### Calculated defect formation energy and outward shift of the neighbours of point defects in crystals that contain lead

For 11 point defects in crystals that contain lead, the defect formation energy and outward shift of the neighbours are given in the following table. The values were obtained from calculations with MACE-MPA-0 in MACE.

| crystal | crystal structure | defect | defect formation energy (eV) | mean outward shift of neighbours (Å) |
|---|---|---|---|---|
| Si3SnPbC3 | – | Sn-on-Pb antisite, sheet, cell of 32 atoms | -0.3 | 0.015 |
| Pb5Sb | R32 | Pb-on-Sb antisite, cell of 24 atoms | 0.1 | 0.041 |
| CdPb2SeS2 | P-3m1 | Se vacancy, cell of 23 atoms | 1.8 | -0.044 |
| Si5PbC6 | P3m1 | C vacancy (site 4 of 6), cell of 35 atoms | 3.0 | -0.012 |
| Si10Ge12SnPb | P1 | Si vacancy (site 6 of 10), cell of 23 atoms | 1.5 | -0.348 |
| Nb3Pb | Pm-3n | Pb-on-Nb antisite, cell of 32 atoms | 1.8 | 0.046 |
| CaPdPb | P-62m | Pd vacancy (next to 3 Ca and 6 Pb), cell of 26 atoms | 1.1 | -0.028 |
| SrYPb6 | Fm-3m | Sr-on-Pb antisite, cell of 32 atoms | -0.2 | 0.068 |
| Ba3HfPb2O9 | P4/mmm | O vacancy (site 2 of 4), cell of 29 atoms | 3.0 | 0.011 |
| SnPb3S4 | P4/mmm | S-on-Sn antisite, cell of 32 atoms | 2.5 | 0.086 |
| PbCl2 | fluorite | Pb vacancy, cell of 23 atoms | 1.1 | 0.289 |

If the defect formation energy and the outward shift of the neighbours of the crystals are compared, no clear pattern is found. The 3 crystals that contain silicon have a mean outward shift of the neighbours of -0.115 Å. For the others, a mean of 0.059 Å is found.

The defect energies are given for neutral defects, with atoms exchanged with the pure elements.